# Crystals that contain silver: calculated bulk modulus and minimum optical phonon frequency

The entries of the following table give the bulk modulus and minimum optical phonon frequency of 10 crystals that contain silver, as computed with PBEsol in CP2K 2026.2.

```
crystal     structure  bulk modulus (GPa)  min. optical phonon at Γ (cm⁻¹)
AlCd2AgSe4      I-42m                55.4                               33
CdCuAgSiS4        I-4                76.6                               45
K4Ag2BiAs        Amm2                18.4                               49
Lu2AgGe2       P4/mbm                90.8                               49
AgAuPb2       Heusler                68.4                               53
AlAgTe2          P3m1                55.7                               55
YAg2           P6/mmm                74.6                               68
AgPN2           I-42d               197.2                               95
ZrCu2Ag       Heusler               140.4                              138
Ni2AgSn       Heusler               148.6                              139
```

On the whole, the minimum optical phonon frequency follows the bulk modulus, with crystals of higher bulk modulus mostly showing a higher minimum optical phonon frequency. A counterexample is provided by CdCuAgSiS4, whose bulk modulus of 76.6 GPa is higher than the 55.7 GPa of AlAgTe2, while its minimum optical phonon frequency of 45 cm⁻¹ is lower than that of AlAgTe2, which is 55 cm⁻¹. Lu2AgGe2 and YAg2 also go against the tendency. Although the bulk modulus of Lu2AgGe2 is higher (90.8 GPa compared with 74.6 GPa for YAg2), its minimum optical phonon frequency of 49 cm⁻¹ is lower than the 68 cm⁻¹ found for YAg2. The bulk modulus ranges from 18.4 GPa for K4Ag2BiAs to 197.2 GPa for AgPN2.